## A comparison of Poisson's ratio and Young's modulus for crystals that contain tin

Using GFN1-xTB in tblite, the Poisson's ratio and Young's modulus were calculated for 14 crystals that contain tin, and these values make up the table below.

```
crystal      structure  Poisson's ratio  Young's modulus (GPa)
Si3Ge6Sn5          R3m           0.3645                   51.1
Si5Sn2Pb          Cmm2           0.3610                   57.7
Si6GeSn5          P3m1           0.3580                   52.4
Si6SnC             R3m           0.3550                   84.9
Si7Ge2Sn7         P3m1           0.3545                   46.9
Ge7Sn5              R3           0.3442                   62.6
SiSn       zinc blende           0.3331                   63.9
SiGe3Sn2            Cm           0.3322                   67.5
Si9Ge2Sn          Fmm2           0.3261                   79.4
Si2Ge3Sn        C222_1           0.3046                   87.7
Si2Ge3Sn            Cc           0.3036                   88.7
Si4GeSn           C222           0.3016                   93.3
Si6Ge5Sn          P31m           0.2969                   94.0
Si5Ge6Sn            C2           0.2940                   93.7
```

The Poisson's ratio and the Young's modulus appear to be inversely linked, since a higher Poisson's ratio generally comes with a lower Young's modulus in this set. Si5Sn2Pb does not follow this trend, however: its Poisson's ratio is higher than that of Si7Ge2Sn7 (0.3610 against 0.3545), yet its Young's modulus, 57.7 GPa, is higher than the 46.9 GPa of Si7Ge2Sn7. The crystals Si6SnC and Si7Ge2Sn7 show that a similar Poisson's ratio does not mean a similar Young's modulus, since their Poisson's ratio values are 0.3550 and 0.3545 but their Young's modulus values are 84.9 GPa and 46.9 GPa.